### Results for crystals of space group P422: density and lattice parameter c

The following table holds calculated density and lattice parameter c for 8 crystals of space group P422. The calculations used r2SCAN and were run in the unnamed code.

| crystal | density (g/cm³) | c (Å) |
|---|---|---|
| NiPtRh2Pb8 | 13.069 | 5.8126 |
| TaNbTe8 | 7.080 | 6.9320 |
| Ta8B3C | 15.406 | 4.9055 |
| TaWS8 | 5.579 | 6.0543 |
| TaWSe8 | 7.321 | 6.3431 |
| Ta8Ni3Pt | 15.743 | 4.9106 |
| In8NiAg3 | 8.425 | 5.6077 |
| TaNbSe8 | 6.563 | 6.4433 |

On the whole, a higher density goes with a smaller lattice parameter c. The tendency does not hold for TaNbTe8 and TaWS8. Although TaNbTe8 has a higher density (7.080 g/cm³, compared with 5.579 g/cm³), its lattice parameter c is larger: 6.9320 Å against 6.0543 Å. Averaged over the 3 crystals that contain nickel, the density is 12.412 g/cm³. Over the remaining crystals it is 8.390 g/cm³.